Table: minimum direct gaps of crystals of space group Pm that contain oxygen

Below are 14 crystals of space group Pm that contain oxygen. Their minimum direct gaps come from calculations with HSE06@PBE, run in GPAW 26.7.0. These results rest on structures relaxed with PBE, which is another method than the one used here. One column needs no calculation at all. The mean atomic mass comes straight from the chemical formula.

```
crystal,minimum direct gap (eV),mean atomic mass (u)
Al3BiO6,1.6,38.6
CdSnO2,1.2,65.8
MgCdPb2O4,3.1,76.9
La2LuYO6,6.1,63.8
SiGeSn2O8,2.9,38.8
KLiH2O2,4.8,13.3
TaSbO5,3.4,54.7
CaZnCd2O4,2.0,49.3
MgZn3O4,3.0,35.6
In2SiGeO7,3.4,40.2
Ta2NbSbO10,3.4,52.6
Mg3Zn5O8,3.2,33.0
LaLu2BiO6,4.4,79.4
Zn5Ge3O8,3.0,42.0
```

La2LuYO6 has the largest minimum direct gap in the table, 6.1 eV. At the other end, CdSnO2 has the smallest minimum direct gap, 1.2 eV. Put the minimum direct gap column next to the mean atomic mass column and no pattern appears. In this set there is no clear link between them. For the minimum direct gap, a mean of 2.1 eV holds for the 3 crystals that contain cadmium, and a mean of 3.6 eV for the others.